Calculated density, mean nearest-neighbour distance and formation energy of crystals of space group R3m that contain tin

This section reports the density, mean nearest-neighbour distance and formation energy of 11 crystals of space group R3m that contain tin. The values were computed at the LDA level using SIESTA. With LDA, volumes usually come out slightly too small. The densities are correspondingly slightly too high.

| crystal | density (g/cm³) | mean nearest-neighbour distance (Å) | formation energy (eV/atom) |
|---|---|---|---|
| MgSnCS | 3.878 | 2.213 | 0.348 |
| Si3Ge2Sn2C3 | 5.180 | 2.098 | 0.351 |
| SiGe6Sn3 | 5.285 | 2.510 | 0.060 |
| Ge3Sn | 5.452 | 2.507 | 0.042 |
| Zr2Si3Sn2C3 | 5.637 | 2.175 | 0.210 |
| SnPbAs2 | 6.056 | 2.653 | 0.116 |
| Zn2SnPb2S5 | 6.575 | 2.688 | −0.595 |
| NbGeSnC | 6.604 | 2.252 | 0.408 |
| Ge2Sn5Pb3 | 6.670 | 2.767 | 0.189 |
| Cd4SnTe4Se | 7.473 | 2.920 | −0.277 |
| InAu2Sn2Pb | 10.704 | 2.846 | −0.093 |

The table shows a tendency for the mean nearest-neighbour distance to grow as the density grows. The tendency does not hold for Zr2Si3Sn2C3 and SiGe6Sn3. Of the two, Zr2Si3Sn2C3 has the higher density, at 5.637 g/cm³ compared with 5.285 g/cm³. Its mean nearest-neighbour distance, however, is smaller: 2.175 Å compared with 2.510 Å. With densities of 6.604 g/cm³ and 6.670 g/cm³, NbGeSnC and Ge2Sn5Pb3 are close in density. In mean nearest-neighbour distance they are far apart, at 2.252 Å and 2.767 Å.